The table lists mean nearest-neighbour distance, minimum direct gap and ionisation energy for 11 films with (110) faces. All values were calculated with LDA in VASP 6.6.1.

```
crystal      crystal structure    film  mean nearest-neighbour distance (Å)  minimum direct gap (eV)  ionisation energy (eV)
SiO2(110)               rutile   5.9 Å                               1.6936                     4.13                    8.41
TiO2(110)             P4_2/mnm   6.4 Å                               1.8370                     2.35                    7.82
Si2N2O(110)             Cmc2_1  18.7 Å                               1.6549                     3.88                    6.96
BN(110)            zinc blende  16.7 Å                               1.5290                     2.89                    6.95
BeSe(110)          zinc blende   9.0 Å                               2.1663                     2.80                    6.12
CdO(110)           zinc blende  14.2 Å                               2.1373                     0.27                    6.06
AlAs(110)          zinc blende   8.1 Å                               2.4219                     1.56                    5.56
ZnTe(110)          zinc blende   4.2 Å                               2.5311                     2.31                    5.49
IrSbS(110)              Pmn2_1  12.1 Å                               2.3967                     0.33                    5.14
MgZnO2(110)             P4/mmm   6.3 Å                               2.0844                     2.81                    4.72
SrO(110)             rock salt   7.2 Å                               2.3537                     1.98                    3.50
```

- The mean nearest-neighbour distance mostly runs against the minimum direct gap. A larger minimum direct gap tends to mean a smaller mean nearest-neighbour distance.
- An example that breaks the trend is ZnTe(110), whose minimum direct gap of 2.31 eV is larger than the 0.27 eV of CdO(110), but whose mean nearest-neighbour distance of 2.5311 Å is larger than the 2.1373 Å of CdO(110).
- SiO2(110) and BN(110) also break the trend. SiO2(110) has the larger minimum direct gap (4.13 eV against 2.89 eV), but its mean nearest-neighbour distance of 1.6936 Å is larger than the 1.5290 Å of BN(110).
- SiO2(110) has the largest minimum direct gap in the table, 4.13 eV. CdO(110) has the smallest minimum direct gap, 0.27 eV.